# Crystals that contain bismuth: calculated elastic constants C33

Using MACE-MPA-0+D3(BJ) calculations run in MACE, the elastic constants C33 were determined for 11 crystals that contain bismuth. The results are shown below. The mean atomic mass given in the table is not a calculated result but follows directly from the chemical formula.

\begin{tabular}{lrr}
\hline
crystal & C33 (GPa) & mean atomic mass (u) \\
\hline
Ba2YBiO6 (P4/mmm) & 227.41 & 66.9 \\
Ga2InBiO6 (R3) & 201.23 & 55.9 \\
GaBiO3 (R32) & 164.88 & 65.3 \\
ScBiSO2 (I4mm) & 152.05 & 63.6 \\
ScBiTeO2 (I4mm) & 135.84 & 82.7 \\
BiAsTe2 (P3m1) & 58.38 & 134.8 \\
BiSbTe2 (P3m1) & 51.90 & 146.5 \\
BiSb5Se6 (P3m1) & 49.77 & 107.6 \\
BiSbTeSe2 (R3m) & 43.41 & 123.3 \\
Bi2Te2Se (R3m) & 38.61 & 150.4 \\
BiSbI3Cl3 (P3) & 6.25 & 102.2 \\
\hline
\end{tabular}

- At 227.41 GPa, the elastic constant C33 of Ba2YBiO6 is highest among these crystals, and at 6.25 GPa, that of BiSbI3Cl3 is lowest.
- On the whole, the elastic constant C33 runs against the mean atomic mass, with crystals of higher mean atomic mass mostly showing a lower elastic constant C33.
- Comparing BiSbTe2 with BiSbI3Cl3 shows a departure from the tendency: BiSbTe2 has the higher mean atomic mass (146.5 u versus 102.2 u) but the higher elastic constant C33 (51.90 GPa versus 6.25 GPa).
- A further exception is found in Ba2YBiO6 and ScBiSO2. With 66.9 u, Ba2YBiO6 has a higher mean atomic mass than ScBiSO2, which has 63.6 u, but the elastic constant C33 of Ba2YBiO6, 227.41 GPa, is higher than the 152.05 GPa of ScBiSO2.
- Averaged over the 5 crystals that contain oxygen, the elastic constant C33 is 176.28 GPa, compared with 41.39 GPa for the others.